Crystals that contain sulfur compared by band gap, density, effective electron mass and mean nearest-neighbour distance

We calculated the band gap, density, effective electron mass and mean nearest-neighbour distance of 10 crystals that contain sulfur with PBE, using GPAW, and list them in the table. Compared with measurement, PBE usually underestimates band gaps.

| crystal | band gap (eV) | density (g/cm³) | electron mass (mₑ) | mean nearest-neighbour distance (Å) |
|---|---|---|---|---|
| ZnCdHg2S4 (P-42m) | 0.40 | 5.9 | 0.057 | 2.4543 |
| Zn6Te3SeS2 (P31m) | 0.35 | 5.0 | 0.106 | 2.4602 |
| MgZnCdS2O (Cmc2_1) | 1.16 | 4.1 | 0.190 | 2.2441 |
| Zn5CdS6 (P3m1) | 1.52 | 4.2 | 0.163 | 2.3680 |
| Zn6Se5S (P3m1) | 1.24 | 4.9 | 0.107 | 2.4477 |
| Cs2Rb2Se3S3 (Cm) | 1.00 | 3.5 | 0.656 | 2.7391 |
| Ag2GeS3 (Cmc2_1) | 0.37 | 4.6 | 0.107 | 2.3407 |
| LaAlS3 (I-4m2) | 0.51 | 3.3 | 0.472 | 2.5341 |
| Cd2SeS (P-4m2) | 0.71 | 5.0 | 0.081 | 2.5991 |
| SiGe2SnS8 (C2) | 1.61 | 2.9 | 0.501 | 2.2200 |

- At 0.656 mₑ, the effective electron mass of Cs2Rb2Se3S3 is the largest in the table. At the other end stands ZnCdHg2S4, whose effective electron mass of 0.057 mₑ is the smallest.
- Crystals with a higher density tend to have a smaller effective electron mass.
- One exception is Cs2Rb2Se3S3, which has a higher density than LaAlS3 (3.5 g/cm³ against 3.3 g/cm³) but a larger effective electron mass (0.656 mₑ against 0.472 mₑ).
- Averaged over the 5 crystals that contain zinc, the effective electron mass comes to 0.125 mₑ. For the remaining crystals the mean is 0.363 mₑ.